The table below lists the gap between filled and empty levels and substitution energy of 6 sulfur-doped crystals. All values were calculated with PBE in VASP.

| crystal | crystal structure | defect | gap between filled and empty levels (eV) | substitution energy (eV) |
|---|---|---|---|---|
| Ca3PbF8 | Cmmm | S-doped, cell of 24 atoms | 0.4 | 6.2 |
| K2PtCl4 | P4/mmm | S-doped, cell of 28 atoms | 0.3 | 1.9 |
| Na2HCl | C2/m | S-doped, +0.5% biaxial strain in the (10-10) plane, cell of 36 atoms | 0.2 | 3.3 |
| NaSnP | Cmc2_1 | S-doped, +1% biaxial strain in the (10-10) plane, cell of 24 atoms | 0.0 | −0.4 |
| NaGe3P3 | Pmc2_1 | S-doped, cell of 28 atoms | 0.0 | 0.5 |
| Ge5SnN8 | R-3m | S-doped, cell of 28 atoms | 0.0 | 1.3 |

If we separate the 3 crystals that contain sodium from the rest, we find an average gap between filled and empty levels of 0.1 eV for this group and 0.2 eV for the remaining crystals. When we compare substitution energy and gap between filled and empty levels, we find that the two tend to rise together: a higher substitution energy mostly goes with a larger gap between filled and empty levels. The trend does not hold for S-doped Na2HCl and S-doped K2PtCl4. Although the substitution energy of S-doped Na2HCl is higher (3.3 eV compared with 1.9 eV), its gap between filled and empty levels of 0.2 eV is smaller than the 0.3 eV of S-doped K2PtCl4. The defects considered here are neutral, and their energies refer to atoms exchanged with the pure elements.